# Calculated mean nearest-neighbour distances of crystals of space group Cmmm

We calculated the mean nearest-neighbour distances for 11 crystals of space group Cmmm and collected the results in the table below. The method was TPSS, and the program was VASP. Unlike the other columns, the mean atomic mass needed no calculation. We worked it out from the formula.

| crystal | mean atomic mass (u) | mean nearest-neighbour distance (Å) |
|---|---|---|
| NbSi | 60.5 | 2.5983 |
| Ti3NbCo12 | 59.0 | 2.4959 |
| W2MoS9 | 62.7 | 2.3399 |
| Ti2Nb2CN3 | 41.9 | 2.1605 |
| GeSnO4 | 42.6 | 1.9487 |
| AgRe | 147.0 | 2.6873 |
| Ni5Si3 | 47.2 | 2.3504 |
| AgAu2 | 167.3 | 2.7372 |
| Al2NiRu | 53.4 | 2.5155 |
| Si3GeO8 | 23.7 | 1.7885 |
| HfGeO4 | 52.5 | 1.9568 |

When we sorted the crystals by mean nearest-neighbour distance, the mean atomic mass mostly rose along with it: where the mean nearest-neighbour distance was larger, the mean atomic mass was usually higher too. Not all crystals followed this. Compared with W2MoS9, Al2NiRu had a larger mean nearest-neighbour distance, 2.5155 Å against 2.3399 Å, and still a lower mean atomic mass, 53.4 u against 62.7 u.